Volume per atom and effective electron mass of crystals that contain magnesium

So what's in the table: 15 crystals that contain magnesium, with volume per atom and effective electron mass for each, worked out using PBE in CP2K.

```
crystal	structure	volume per atom (Å³)	electron mass (mₑ)
MgGeO3	R32	10.244	0.267
MgSc2O4	I4/mmm	11.229	0.869
Mg4ZrGeO8	C2/m	11.652	0.361
MgF2	rutile	11.669	0.523
BaMgTi2O6	R3m	13.026	0.620
K2MgZnF6	Fm-3m	13.898	0.530
BaMgZrHfO6	Pmmm	14.284	0.390
BaSr2MgSn2O8	P-3m1	16.249	0.341
Mg4TeSeS2	Cmmm	21.412	0.263
SrMgS2	R-3m	22.623	0.431
MgGeAsP	I2_12_12_1	24.307	0.094
MgGeAsP	P-4	24.315	0.094
MgGeAs2	I-42d	25.891	0.050
MgCd7Se8	P3m1	29.762	0.070
MgTe	zinc blende	35.316	0.157
```

Effective electron mass and volume per atom mostly pull in opposite directions in this table. It doesn't hold for K2MgZnF6 compared with MgGeO3. Its effective electron mass is larger (0.530 mₑ against 0.267 mₑ), yet its volume per atom, at 13.898 Å³, is larger than that of MgGeO3, at 10.244 Å³. The largest effective electron mass in the table belongs to MgSc2O4, at 0.869 mₑ, and the smallest to MgGeAs2, at 0.050 mₑ. Take the 3 crystals that contain arsenic: mean effective electron mass 0.079 mₑ. The others: mean effective electron mass 0.402 mₑ.